For 7 crystals of space group P3m1, Poisson's ratio, elastic constant C12 and elastic constant C44 were calculated with r2SCAN+D3(BJ)-ATM using the unnamed plane-wave code. The results are given below.

```
crystal  Poisson's ratio  C12 (GPa)  C44 (GPa)
GaBPN             0.2027         81         94
AlBPN             0.2131         85         89
Al2SbAs           0.2585         39         33
MgZnSeS           0.3378         51         19
MgCdSeS           0.3614         47         15
GeSeS             0.2408         43          9
SnSeS             0.2396         32          8
```

Crystals with a higher elastic constant C44 tend to have a higher elastic constant C12 as well. The tendency does not hold for Al2SbAs compared with MgCdSeS. With elastic constant C44 values of 33 GPa and 15 GPa, their elastic constants C12 are 39 GPa and 47 GPa, so the elastic constant C12 of Al2SbAs is lower. AlBPN has the highest elastic constant C12, at 85 GPa. SnSeS has the lowest, at 32 GPa.

Some of these crystals exist only on paper, and calculations of this kind cannot show whether all of them can be made.